**Results for single layers: work function and mean nearest-neighbour distance**

The table below lists 9 single layers with their work function and mean nearest-neighbour distance. All values were calculated with r2SCAN in GPAW 26.7.0.

```
crystal,work function (eV),mean nearest-neighbour distance (Å)
NbMoTe4,5.060,2.7681
InAuTe2,4.182,2.7417
TaWSe4,5.454,2.5509
CuSe,5.903,2.4276
TaW2S6,5.961,2.4190
TiReS4,5.960,2.3831
PtS,5.512,2.3172
AgF2,7.152,2.0877
TaO2,6.930,2.0714
```

The work function is largest for AgF2 (7.152 eV) and smallest for InAuTe2 (4.182 eV). In most cases, the crystal with the larger work function has the smaller mean nearest-neighbour distance. An exception: TaW2S6 has a work function of 5.961 eV and PtS one of 5.512 eV, so the work function of TaW2S6 is larger. Even so, the mean nearest-neighbour distance of TaW2S6 (2.4190 Å) is larger than that of PtS (2.3172 Å).